Below are the calculated density of states near the Fermi level and Fermi velocity of 13 crystals that contain tantalum. The calculations used PBEsol as implemented in FLEUR. The geometries of the crystals come from an earlier relaxation with PBE. The mean atomic mass depends only on the formula of a crystal and is therefore not part of the calculated results.

\begin{tabular}{lrrrr}
\hline
crystal & structure & mean atomic mass (u) & DOS within 0.2 eV of the Fermi level (states/eV per atom) & mean Fermi velocity (×10⁵ m/s) \\
\hline
TaNbN2 & P4/mmm & 75 & 0.41 & 8.5 \\
TaNbC2 & P4/mmm & 74 & 0.34 & 8.5 \\
ZrTaC2 & P4/mmm & 74 & 0.29 & 7.4 \\
TaW & CsCl type & 182 & 0.73 & 6.8 \\
TaSi & I-4m2 & 105 & 0.54 & 5.9 \\
TaNbSi2 & P4/mmm & 83 & 0.65 & 5.6 \\
HfTaSi2 & Cmmm & 104 & 0.50 & 5.2 \\
TaCr & Cmmm & 116 & 0.87 & 5.1 \\
TaNbGe2 & P4/mmm & 105 & 0.70 & 4.9 \\
TaRu3 & Cu3Au type & 121 & 1.15 & 4.7 \\
TaMoN2 & Pmm2 & 76 & 0.39 & 4.4 \\
HfTa & P4/mmm & 180 & 1.41 & 4.3 \\
TaCo2Ru & P4/mmm & 100 & 1.07 & 3.1 \\
\hline
\end{tabular}

Within the series TaNbC2 8.5 ×10⁵ m/s, TaNbSi2 5.6 ×10⁵ m/s, TaNbGe2 4.9 ×10⁵ m/s, where one element is replaced by the next one down its group, the Fermi velocity decreases every time. As a rule, though not without exceptions, the density of states near the Fermi level is lower for crystals whose Fermi velocity is higher. A departure from this pattern is seen for TaW and TaMoN2. Their Fermi velocities are 6.8 ×10⁵ m/s and 4.4 ×10⁵ m/s, so TaW has the higher Fermi velocity, but the densities of states near the Fermi level are 0.73 states/eV per atom and 0.39 states/eV per atom, so the density of states near the Fermi level of TaW is higher. Of the crystals in the table, 4 contain niobium. Their mean Fermi velocity is 6.9 ×10⁵ m/s, against 5.2 ×10⁵ m/s for the others.